## Computed electron affinity and band gap for a set of films with (110) faces

This table reports calculated electron affinity and band gap for 14 films with (110) faces. All values come from WC calculations performed in GPAW. Structural relaxation was carried out beforehand with a different method, PBEsol.

| crystal | crystal structure | film | electron affinity (eV) | band gap (eV) |
|---|---|---|---|---|
| Rb2Tl3I5(110) | – | 15 Å, Rb at the surface | 2.973 | 1.724 |
| B3P2N(110) | – | 10 Å, N at the surface | 4.246 | 0.664 |
| CdS(110) | zinc blende | 10.3 Å | 4.443 | 1.566 |
| HgSe(110) | – | 9 Å, Se at the surface | 4.727 | 0.563 |
| InTe(110) | C2/m | 8.3 Å | 4.612 | 0.395 |
| Zr3W2O10(110) | – | 7 Å, W at the surface | 4.786 | 0.236 |
| Si(110) | diamond | 9.6 Å, H-capped | 3.565 | 1.034 |
| InSb(110) | zinc blende | 13.8 Å | 3.860 | 0.557 |
| Li2S(110) | antifluorite | 8.0 Å | 1.725 | 3.609 |
| BP(110) | zinc blende | 8.0 Å | 4.974 | 0.531 |
| Zr3Sn2O10(110) | – | 7 Å, Sn at the surface | 4.256 | 2.615 |
| SiGe(110) | zinc blende | 7.9 Å, H-capped | 3.230 | 1.248 |
| InP(110) | zinc blende | 18.7 Å | 4.260 | 0.902 |
| MgZnO2(110) | – | 8 Å, Zn at the surface | 3.285 | 1.284 |

In the majority of cases, the crystals of larger electron affinity are those of smaller band gap. CdS(110) and InSb(110) go against this tendency. CdS(110) has the larger electron affinity of the two (4.443 eV against 3.860 eV). Yet its band gap is larger: 1.566 eV against 0.557 eV.

The electron affinity ranges from 1.725 eV for Li2S(110) to 4.974 eV for BP(110). For Zr3Sn2O10(110) the electron affinity is 4.256 eV, for InP(110) it is 4.260 eV, practically the same. Their band gap, however, is 2.615 eV and 0.902 eV respectively.